### Computed minimum direct gap, ionisation energy and electron affinity, films with (001) faces

This table gives calculated minimum direct gap, ionisation energy and electron affinity of 20 films with (001) faces. The calculations were done with PBEsol in GPAW 26.7.0.

| crystal | crystal structure | film | minimum direct gap (eV) | ionisation energy (eV) | electron affinity (eV) |
|---|---|---|---|---|---|
| KNaCl2(001) | – | 12 Å, Na at the surface | 4.6 | 6.777 | 2.157 |
| SrWO4(001) | I4_1/a | 5.9 Å | 4.5 | 7.054 | 2.536 |
| LaNbO4(001) | I4_1/a | 8.6 Å | 3.9 | 6.884 | 2.980 |
| NaH(001) | rock salt | 21.5 Å | 3.8 | 4.146 | 0.894 |
| AlN(001) | – | 10 Å, Al at the surface | 3.4 | 4.850 | 1.471 |
| ZrO2(001) | rutile | 8.1 Å | 3.1 | 5.190 | 2.155 |
| BaLaHfBiO6(001) | – | 9 Å, Bi at the surface | 3.0 | 5.303 | 2.486 |
| MgZnO2(001) | I4_1/amd | 6.4 Å | 2.8 | 4.527 | 3.229 |
| SrO(001) | rock salt | 7.7 Å | 2.5 | 3.667 | 1.176 |
| ZnO(001) | rock salt | 6.4 Å | 2.2 | 5.151 | 4.416 |
| K2In3I5(001) | – | 12 Å, K at the surface | 2.0 | 4.367 | 2.395 |
| Si(001) | diamond | 5.4 Å, H-capped | 1.9 | 5.360 | 3.453 |
| GeSnO4(001) | P2_1/c | 7.4 Å | 1.0 | 7.413 | 6.490 |
| SiGeO4(001) | P-42_1m | 16.7 Å | 0.9 | 6.368 | 5.440 |
| Cu4Au2S3(001) | – | 8 Å, Au at the surface | 0.9 | 4.753 | 3.893 |
| PbTe(001) | rock salt | 16.1 Å | 0.7 | 4.575 | 3.839 |
| Si2Sn3O10(001) | – | 8 Å, Si at the surface | 0.7 | 7.733 | 7.084 |
| Sr3Zn2S5(001) | – | 15 Å, Zn at the surface | 0.6 | 6.533 | 6.250 |
| SiGe2F(001) | – | 10 Å, H-capped, F at the surface | 0.6 | 6.912 | 6.319 |
| RhSbS(001) | P2_13 | 6.0 Å | 0.3 | 4.817 | 4.518 |

In general, the electron affinity decreases as the minimum direct gap increases, though not in every case. SrWO4(001) and SrO(001) go against this. SrWO4(001) has the larger minimum direct gap (4.5 eV against 2.5 eV), yet its electron affinity, 2.536 eV, is larger than that of SrO(001), 1.176 eV. GeSnO4(001) and RhSbS(001) also run against the trend. The minimum direct gap of GeSnO4(001) is larger (1.0 eV against 0.3 eV), but the electron affinity of GeSnO4(001), 6.490 eV, is larger than the 4.518 eV found for RhSbS(001).